The table below lists the distance to the site's neighbours and change in volume per atom of 10 point defects in crystals that contain molybdenum, calculated with MACE-MPA-0 in MACE.

\begin{tabular}{lrrrr}
\hline
crystal & crystal structure & defect & mean distance to neighbours (Å) & change in volume (\%) \\
\hline
Pt2WMo & Pmm2 & 25\% Au & 2.806 & 1.660 \\
Ti2Mo5 & Fmmm & 5\% Ta & 2.783 & 0.619 \\
W2Mo & I4/mmm & Ti-doped, cell of 27 atoms & 2.753 & 0.094 \\
W3MoSi8 & P2/m & Hf-doped, cell of 24 atoms & 2.679 & 1.550 \\
MoP2 & Cmc2\_1 & 8.33\% Ag & 2.586 & 1.446 \\
Ta2WMoP4 & Cm & 8.33\% As & 2.533 & 0.905 \\
MoP & P6\_3/mmc & 25\% C & 2.242 & -7.256 \\
Zr3WMo2N6 & R3 & 11.1\% Hf & 2.235 & -0.131 \\
MoC & WC type & 25\% Fe & 2.112 & -5.792 \\
MoB2 & P6\_3/mmc & 3.12\% C & 1.718 & -0.664 \\
\hline
\end{tabular}

The change in volume per atom ranges from -7.256 % for MoP with 25% C up to 1.660 % for Pt2WMo with 25% Au. On the whole, crystals with a larger change in volume per atom also tend to have a larger distance to the site's neighbours, although the trend is not without exceptions. Hf-doped W3MoSi8 is one case that doesn't fit. Its change in volume per atom of 1.550 % is larger than the 0.619 % of Ti2Mo5 with 5% Ta. Its distance to the site's neighbours of 2.679 Å is smaller than the 2.783 Å of Ti2Mo5 with 5% Ta. The 5 crystals that contain tungsten have a mean change in volume per atom of 0.816 %, while the remaining ones average -2.329 %.